Listed below are 6 crystals of space group I4mm. Their densities of states near the Fermi level were calculated in VASP 6.6.1 with r2SCAN. Geometries come from a relaxation with LDA. Mean atomic mass comes from the formula alone.

| crystal | DOS within 0.2 eV of the Fermi level (states/eV per atom) | mean atomic mass (u) |
|---|---|---|
| Cd4SnTe2S3 | 0.1 | 92.0 |
| Ni6SbTe2 | 0.6 | 81.0 |
| Ni6SbSe2 | 0.7 | 70.2 |
| Ni6SbS2 | 0.7 | 59.8 |
| BaVCdO4 | 0.3 | 52.1 |
| BaCaVO4 | 0.4 | 41.8 |

Crystals that contain nickel (3 of them) average 0.7 states/eV per atom in density of states near the Fermi level, against 0.3 states/eV per atom for the others. In this table, density of states near the Fermi level does not follow mean atomic mass in any clear way.